**Films that contain oxygen and their calculated electron affinity, ionisation energy and band gap**

The table lists the electron affinity, ionisation energy and band gap of 10 films that contain oxygen, all calculated with rev-vdW-DF2 in VASP. Structure relaxation was done first, with PBEsol, and the values here build on those structures.

| crystal | crystal structure | film | electron affinity (eV) | ionisation energy (eV) | band gap (eV) |
|---|---|---|---|---|---|
| TiO2(100) | P2_1/c | 4.7 Å | 5.496 | 7.864 | 2.368 |
| ZnO(100) | – | 11 Å, Zn at the surface | 4.874 | 5.886 | 1.012 |
| Ga2O3(0001) | R-3c | 13.5 Å | 4.355 | 7.161 | 2.807 |
| WPbO4(001) | I4_1/a | 6.0 Å | 3.950 | 7.426 | 3.476 |
| ZrO2(100) | Pca2_1 | 13.1 Å | 3.933 | 7.489 | 3.555 |
| Sr2TiSnO6(100) | I4/m | 11.2 Å | 3.885 | 6.505 | 2.619 |
| SrCaPdO3(001) | – | 13 Å, Ca at the surface | 3.401 | 3.892 | 0.491 |
| LiSiNO(100) | Pca2_1 | 13.0 Å | 2.633 | 6.199 | 3.567 |
| HfO2(100) | P4_2/nmc | 3.6 Å | 2.498 | 6.320 | 3.822 |
| Al2O3(0001) | R-3c | 10.8 Å | 2.174 | 6.848 | 4.674 |

Crystals with a larger electron affinity tend to have a smaller band gap, though not in every case. Ga2O3(0001) breaks this: its electron affinity is larger than that of SrCaPdO3(001), 4.355 eV against 3.401 eV, yet its band gap is larger, 2.807 eV against 0.491 eV. WPbO4(001) and Sr2TiSnO6(100) likewise go against the tendency. Although WPbO4(001) has a larger electron affinity than Sr2TiSnO6(100) (3.950 eV and 3.885 eV), the band gap of WPbO4(001) is larger (3.476 eV and 2.619 eV). The largest electron affinity belongs to TiO2(100), at 5.496 eV, and the smallest electron affinity to Al2O3(0001), at 2.174 eV.